The maximum zone-centre phonon frequency without LO shift, density, volume per atom and bulk modulus of 6 crystals that contain oxygen are listed below. They were computed with VASP, using PBE+U.

```
crystal           structure  max. phonon at Γ, no LO shift (cm⁻¹)  density (g/cm³)  volume per atom (Å³)  bulk modulus (GPa)
GeCO4                 F-43m                                1224.5            2.642                  15.6              149.59
CsLiCrO4              F-43m                                 899.1            3.054                  19.9               34.86
ScAlIn2O4             P-3m1                                 603.5            5.625                  13.5              125.20
Ce3ZrO8              P4/mmm                                 599.5            6.723                  13.2              193.78
HfSnO3     cubic perovskite                                 562.3            8.093                  14.2              167.42
BaTiSO2              P4/mmm                                 361.1            4.923                  16.8              111.11
```

The bulk modulus ranges from 34.86 GPa for CsLiCrO4 to 193.78 GPa for Ce3ZrO8. Most crystals with a higher bulk modulus have a smaller volume per atom. The rule is not strict. Compare GeCO4 with ScAlIn2O4. The bulk modulus is higher for GeCO4 (149.59 GPa) than for ScAlIn2O4 (125.20 GPa). Still, the volume per atom of GeCO4 is larger, at 15.6 Å³ against 13.5 Å³.